The minimum direct gap and electron affinity shown below for 7 films with (001) faces were calculated with r2SCAN, with every run done in VASP. The crystal structures used here had been relaxed beforehand with PBE.

| crystal | crystal structure | film | minimum direct gap (eV) | electron affinity (eV) |
|---|---|---|---|---|
| RbBH4(001) | F-43m | 17.4 Å | 6.4 | 0.5 |
| MgO(001) | rock salt | 12.7 Å | 4.2 | 1.2 |
| MgH2(001) | rutile | 15.0 Å | 4.7 | 1.7 |
| HfO2(001) | I4_1/amd | 7.9 Å | 4.3 | 2.0 |
| PbTe(001) | rock salt | 9.8 Å | 1.1 | 3.6 |
| AgCl(001) | rock salt | 5.6 Å | 2.8 | 4.2 |
| SnO2(001) | Pbcn | 10.6 Å | 0.9 | 6.7 |

There is a general trend for the electron affinity to fall as the minimum direct gap rises, although it does not hold for every crystal. The rule does not hold for every pair. Although MgH2(001) has the larger minimum direct gap (4.7 eV, compared with 4.2 eV for MgO(001)), its electron affinity of 1.7 eV is larger than the 1.2 eV of MgO(001). At the two ends of the minimum direct gap range stand RbBH4(001), at the top with 6.4 eV, and SnO2(001), at the bottom with 0.9 eV.